**Calculated band gaps of crystals that contain oxygen**

The band gaps of 14 crystals that contain oxygen were computed at the PBEsol level with FLEUR MaX-R8.1. The table below gives the results. The geometries came from an earlier relaxation with r2SCAN. The mean atomic mass column followed directly from each formula and was not calculated.

```
crystal           structure  mean atomic mass (u)  band gap (eV)
LaMnO3     cubic perovskite                  48.4           0.00
Co2NiO4              spinel                  34.4           0.00
LaTiO3     cubic perovskite                  47.0           0.00
CdTiO3     cubic perovskite                  41.7           0.00
Ir3RuO8                Immm                  67.1           0.00
Sr2ZrRuO6              I4/m                  46.4           0.00
BaSrBi2O6                Cm                  73.9           0.25
Au2O3                  Fdd2                  88.4           0.90
YInCO                P6_3mc                  57.9           1.06
HfSnO4                 Cmmm                  60.2           2.33
Ba2HfO4              I4/mmm                  73.9           3.34
LaYO3                  P3m1                  55.2           3.95
Si3GeO8                Cmmm                  23.7           4.04
LaOF                   R-3m                  58.0           4.17
```

The mean atomic mass hardly differed between YInCO (57.9 u) and LaOF (58.0 u), while the band gap did: 1.06 eV against 4.17 eV. No clear relation between the mean atomic mass and the band gap appeared in this table. Measured band gaps are usually larger than those calculated with PBEsol.